The minimum direct gaps of 6 crystals that contain caesium have been calculated with r2SCAN+D4, using VASP 6.6.1. The results are collected in the following table. Before the values were calculated, the structures were relaxed with r2SCAN. Unlike the other columns, the mean atomic mass follows directly from the formula.

| crystal | structure | mean atomic mass (u) | minimum direct gap (eV) |
|---|---|---|---|
| CsAuCl3 | I4/mmm | 87 | 0.80 |
| Cs2O | R-3m | 94 | 1.83 |
| Cs2Tl2Br3Cl3 | Fmm2 | 102 | 1.51 |
| CsAuBr3 | I4/mmm | 114 | 0.69 |
| CsAuI3 | I4/mmm | 142 | 0.83 |
| Cs3Bi | Fm-3m | 152 | 1.17 |

For Cs2O a minimum direct gap of 1.83 eV was obtained, the largest in the set, and for CsAuBr3 one of 0.69 eV, the smallest. The values show no evident connection between the minimum direct gap and the mean atomic mass.